## Computed density and maximum zone-centre phonon frequency without LO shift: crystals of space group R3m

We calculated the density and maximum zone-centre phonon frequency without LO shift for 18 crystals of space group R3m and collected the results in the table below. The method was PET-MAD-S 1.6, and the program was UPET.

| crystal | density (g/cm³) | max. phonon at Γ, no LO shift (cm⁻¹) |
|---|---|---|
| Mg5TeS4 | 2.55 | 406.05 |
| Al4GeC2 | 3.47 | 831.41 |
| Zr4SeS7 | 3.81 | 324.75 |
| AlAgSeS | 4.37 | 541.24 |
| LiCuIBr | 4.37 | 348.20 |
| Al3GaInAs5 | 4.44 | 380.11 |
| YZrHCl | 4.62 | 1095.59 |
| Al3In2Sb4N | 4.91 | 711.08 |
| VGaC2 | 5.00 | 783.74 |
| GaBAs2 | 5.31 | 633.73 |
| GaInAs2 | 5.41 | 242.51 |
| NaBiSeS | 5.59 | 225.15 |
| CdHgAsCl | 5.85 | 211.80 |
| TiMoN2 | 6.03 | 663.92 |
| Hf2Si3C5 | 6.64 | 883.76 |
| HgSnN2 | 8.83 | 629.77 |
| HfTa2MoC4 | 12.70 | 649.66 |
| Ta2NbWC4 | 13.01 | 641.57 |

The maximum zone-centre phonon frequency without LO shift was highest for YZrHCl at 1095.59 cm⁻¹ and lowest for CdHgAsCl at 211.80 cm⁻¹. We looked for a trend between the density and the maximum zone-centre phonon frequency without LO shift and did not find one in this table. With a density of 5.31 g/cm³, GaBAs2 was almost level with GaInAs2 at 5.41 g/cm³. The maximum zone-centre phonon frequency without LO shift, however, was 633.73 cm⁻¹ for GaBAs2 and 242.51 cm⁻¹ for GaInAs2. We should add that not every crystal in this list is known to be makeable. Calculations like ours do not show this, and some of the crystals exist only on paper.